# A table of Debye temperature, minimum optical phonon frequency and Young's modulus for crystals of space group Pmm2

Unnamed-code calculations at the r2SCAN level supplied the Debye temperature, minimum optical phonon frequency and Young's modulus of the 10 crystals of space group Pmm2 collected here.

| crystal | elastic Debye temperature (K) | min. optical phonon at Γ (cm⁻¹) | Young's modulus (GPa) |
|---|---|---|---|
| TiWC2 | 554.50 | 133 | 348.37 |
| VWC2 | 653.51 | 206 | 492.04 |
| PtRuW2 | 395.59 | 76 | 409.06 |
| TaGaCd2As4 | 194.01 | 38 | 49.63 |
| AlGaSbP | 357.63 | 83 | 104.13 |
| CuIrWMo | 368.12 | 98 | 296.29 |
| Al5InP6 | 493.43 | 71 | 122.11 |
| AgIrWMo | 366.36 | 95 | 307.44 |
| CdHgSeS | 168.64 | 26 | 40.52 |
| Si7C | 715.89 | 114 | 191.54 |

At the top stands VWC2, whose minimum optical phonon frequency of 206 cm⁻¹ is the highest in the table. At the other end lies CdHgSeS, at 26 cm⁻¹. A higher Debye temperature generally goes with a higher minimum optical phonon frequency here, although individual crystals may not follow it. One pair that goes against it is Al5InP6 and AgIrWMo. Although Al5InP6 has the higher Debye temperature, 493.43 K compared with 366.36 K, its minimum optical phonon frequency of 71 cm⁻¹ is lower than the 95 cm⁻¹ of AgIrWMo. A mean minimum optical phonon frequency of 151 cm⁻¹ for the 3 crystals that contain carbon stands against 70 cm⁻¹ for all the others.